### Band gap, density and mean nearest-neighbour distance across a set of crystals that contain sulfur

Below, band gap, density and mean nearest-neighbour distance for 8 crystals that contain sulfur. All of it was calculated in GPAW at the LDA level. Keep in mind that LDA usually gives band gaps below the measured ones.

| crystal | band gap (eV) | density (g/cm³) | mean nearest-neighbour distance (Å) |
|---|---|---|---|
| Be3Te2S (Cc) | 1.80 | 4.67 | 2.19 |
| ZnAlInS4 (I-4) | 2.16 | 3.81 | 2.29 |
| Zn3TeS2 (P3m1) | 0.28 | 5.10 | 2.33 |
| TaS2 (CdI2 type) | 0.00 | 7.59 | 2.44 |
| WTeS (P-3m1) | 0.20 | 9.34 | 2.50 |
| ZrHf3Pb4S12 (Pm) | 0.92 | 6.91 | 2.54 |
| ZrSeS (P3m1) | 0.25 | 5.04 | 2.57 |
| HfGeS (P4/nmm) | 0.00 | 9.48 | 2.61 |

Crystals with a larger mean nearest-neighbour distance tend to have a higher density as well, though not in every case. ZrSeS breaks this: its mean nearest-neighbour distance is larger than that of TaS2, 2.57 Å against 2.44 Å, yet its density is lower, 5.04 g/cm³ against 7.59 g/cm³. The mean nearest-neighbour distance spans from Be3Te2S, at 2.19 Å, to HfGeS, at 2.61 Å.